The table below collects the change in volume per atom and distance to the site's neighbours of 7 point defects in crystals that contain oxygen, all of them calculated with LDA+U in SIESTA.

```
crystal    crystal structure                      defect  change in volume (%)  mean distance to neighbours (Å)
Zr2HfTiO8                 Pm   N-doped, cell of 24 atoms                  -0.1                            2.014
TaVO5                   Pmm2                        5% N                  -1.4                            1.681
Sr2ZrTiO6               I4/m                     16.7% N                   2.0                            2.059
Zn3CdO4                   Pm  Al-doped, cell of 32 atoms                  -2.6                            1.788
GaCuO2              P6_3/mmc                     6.25% F                   2.1                            2.070
MgZn4O5                 Imm2                    12.5% Fe                   0.6                            1.972
ZnO                   P6_3mc                    6.25% Cu                  -0.2                            1.962
```

The largest distance to the site's neighbours in the table belongs to GaCuO2 with 6.25% F and the smallest to TaVO5 with 5% N, the two values being 2.070 Å and 1.681 Å. The change in volume per atom broadly follows the distance to the site's neighbours, so that crystals whose distance to the site's neighbours is larger tend to have a change in volume per atom that is larger too. A departure from this tendency is seen for N-doped Zr2HfTiO8 and MgZn4O5 with 12.5% Fe. Of the two, N-doped Zr2HfTiO8 has the larger distance to the site's neighbours, 2.014 Å compared with 1.972 Å, whereas its change in volume per atom, -0.1 %, is smaller than the 0.6 % of MgZn4O5 with 12.5% Fe.